Silicon-doped crystals: change in volume per atom and distance to the site's neighbours

The table lists the change in volume per atom and distance to the site's neighbours of 12 silicon-doped crystals, which we calculate with PBEsol in VASP 6.6.1.

| crystal | crystal structure | defect | change in volume (%) | mean distance to neighbours (Å) |
|---|---|---|---|---|
| ScN | I4/mmm | Si-doped, −1% biaxial strain in the (001) plane, cell of 32 atoms | 2.2 | 2.402 |
| Al2GaInP4 | R3m | Si-doped, cell of 32 atoms | 0.7 | 2.415 |
| Al3AsPN | P3m1 | Si-doped, cell of 24 atoms | 0.7 | 2.360 |
| AlInP2 | P3m1 | Si-doped, cell of 36 atoms | 0.4 | 2.493 |
| Al2GaSb3 | P3m1 | Si-doped, cell of 36 atoms | 0.2 | 2.636 |
| Ga3AlN4 | P-43m | Si-doped, cell of 32 atoms | -0.1 | 1.784 |
| Al3Ga | Cmmm | Si-doped, cell of 32 atoms | -0.4 | 2.842 |
| Ti4AlGeC2 | P-6m2 | Si-doped, cell of 32 atoms | -0.4 | 2.875 |
| GaB2P3 | P3m1 | Si-doped, cell of 24 atoms | -0.6 | 1.988 |
| InBSbN | P3m1 | Si-doped, −1.2% biaxial strain in the (0001) plane, cell of 36 atoms | -0.7 | 2.069 |
| ScAl3C3 | P6_3/mmc | Si-doped, cell of 42 atoms | -0.8 | 1.933 |
| Ga2In4Sb3P3 | Pmm2 | Si-doped, cell of 24 atoms | -2.6 | 2.558 |

At 2.875 Å, the distance to the site's neighbours of Si-doped Ti4AlGeC2 exceeds that of every other crystal here, and at 1.784 Å, the distance to the site's neighbours of Si-doped Ga3AlN4 falls below all the rest. We find no clear link between the change in volume per atom and the distance to the site's neighbours in this set.